For 10 crystals that contain lead we computed the volume per atom, band gap and density at the WC level in SIESTA 5.4.2. The results are given in the following table. The mean atomic mass needs no calculation of this kind, since the formula fixes it.

| crystal | structure | mean atomic mass (u) | volume per atom (Å³) | band gap (eV) | density (g/cm³) |
|---|---|---|---|---|---|
| La4Sn2Pb | I-42d | 142.89 | 32.96 | 0.00 | 7.2 |
| La8Sn5Pb | I-4 | 136.57 | 32.82 | 0.00 | 6.9 |
| Hg3Pb3Se4S2 | P4mm | 133.61 | 25.05 | 0.00 | 8.9 |
| CdPbTeSe | P3m1 | 131.55 | 35.05 | 0.56 | 6.2 |
| Mg2PtPb | P6_3/mmc | 112.72 | 20.83 | 0.00 | 9.0 |
| BaSrPb2O6 | Imm2 | 73.53 | 15.71 | 0.30 | 7.8 |
| BaPbCl6 | R-3m | 69.65 | 28.18 | 0.00 | 4.1 |
| TiSnPb2O6 | P4/mmm | 67.70 | 13.02 | 1.84 | 8.6 |
| BaTi2PbO6 | P4/mmm | 53.63 | 12.34 | 1.85 | 7.2 |
| Li6PbO5 | I4mm | 27.40 | 10.23 | 1.51 | 4.4 |

The mean atomic mass and the band gap mostly move in opposite directions here. A crystal with a higher mean atomic mass usually has a smaller band gap. One exception is CdPbTeSe compared with BaPbCl6: CdPbTeSe has the higher mean atomic mass of the two (131.55 u against 69.65 u), yet its band gap is larger (0.56 eV against 0.00 eV). Among the 4 crystals that contain oxygen, the mean band gap comes to 1.38 eV. The other crystals reach a mean of 0.09 eV. The band gaps from WC are generally on the small side compared with measurements. Keep in mind that these calculations say nothing about whether each crystal can actually be made. Some are known only on paper.